The table lists density of states near the Fermi level and mean nearest-neighbour distance for 8 single layers. All values were calculated with PBE+D3(BJ) in GPAW.

```
crystal     DOS within 0.2 eV of the Fermi level (states/eV per atom)  mean nearest-neighbour distance (Å)
NbSO                                                              1.2                                2.216
Mo3SnSe8                                                          0.3                                2.579
Fe2AsI                                                            0.6                                2.503
ReMoSe2S2                                                         0.5                                2.431
NbBrN                                                             1.3                                2.280
HfTeS                                                             0.2                                2.668
As4P3I3                                                           0.4                                2.550
ReMo3Te3S5                                                        0.4                                2.468
```

NbBrN and HfTeS mark the two ends of the density of states near the Fermi level range. The value is 1.3 states/eV per atom for NbBrN and 0.2 states/eV per atom for HfTeS. A higher density of states near the Fermi level tends to go with a smaller mean nearest-neighbour distance. This is a tendency, not a strict rule. The tendency does not hold for Fe2AsI and ReMoSe2S2. Here Fe2AsI has the higher density of states near the Fermi level, 0.6 states/eV per atom against 0.5 states/eV per atom, but a larger mean nearest-neighbour distance, 2.503 Å against 2.431 Å.